The shear modulus and volume per atom of 8 crystals of two elements are listed in the table below. All values were calculated with PET-OMat-S in UPET 0.3.1.

| crystal | structure | shear modulus (GPa) | volume per atom (Å³) |
|---|---|---|---|
| Mg3Sn | Cu3Au type | 18.51 | 22.485 |
| HfAs | rock salt | 50.05 | 19.897 |
| CoCu2 | CdI2 type | 62.06 | 11.465 |
| Fe5Co2 | C2/m | 84.13 | 11.452 |
| Si3Ge | Cmcm | 56.94 | 21.134 |
| TiZn2 | cubic Laves | 64.13 | 15.176 |
| Ag2F | CdI2 type | 18.98 | 15.461 |
| ScSb | P6_3/mmc | 11.72 | 31.683 |

The shear modulus is highest for Fe5Co2 (84.13 GPa) and lowest for ScSb (11.72 GPa). An inverse relation between volume per atom and shear modulus is seen: the crystals with a larger volume per atom mostly show a lower shear modulus. An exception to this tendency is provided by Si3Ge and Ag2F: Si3Ge has the larger volume per atom of the two (21.134 Å³ against 15.461 Å³), yet its shear modulus (56.94 GPa) is higher than that of Ag2F (18.98 GPa). The shear modulus of TiZn2 is 64.13 GPa, that of Ag2F is 18.98 GPa, although their volumes per atom are close, at 15.176 Å³ and 15.461 Å³.